The table lists 13 crystals that contain germanium. For each one it gives the mean nearest-neighbour distance and density of states near the Fermi level. All values were calculated with SCAN in GPAW 26.7.0.

| crystal | mean nearest-neighbour distance (Å) | DOS within 0.2 eV of the Fermi level (states/eV per atom) |
|---|---|---|
| TaGe (P6_3/mmc) | 2.518 | 0.776 |
| AlMoGe (P3_212) | 2.613 | 0.552 |
| Ba3Al3SiGe2 (R32) | 2.859 | 0.499 |
| CoNiSiGe (Pmm2) | 2.343 | 0.492 |
| MoGe3 (Pm-3n) | 2.575 | 0.484 |
| Ba3SiGe2Sn3 (R32) | 3.013 | 0.441 |
| SiGe (NiAs type) | 2.610 | 0.343 |
| ZnAg2Ge (Heusler) | 2.789 | 0.297 |
| Au2GeS3 (Imm2) | 2.321 | 0.155 |
| LiTlGe (half-Heusler) | 2.768 | 0.113 |
| Si3Ge4Pb (P3m1) | 2.435 | 0.112 |
| Ge5Sn3 (P-43m) | 2.554 | 0.051 |
| LiInGe (half-Heusler) | 2.727 | 0.031 |

TaGe has the highest density of states near the Fermi level in the table, at 0.776 states/eV per atom. LiInGe has the lowest, at 0.031 states/eV per atom. Does the mean nearest-neighbour distance follow the density of states near the Fermi level here? Not in any clear way.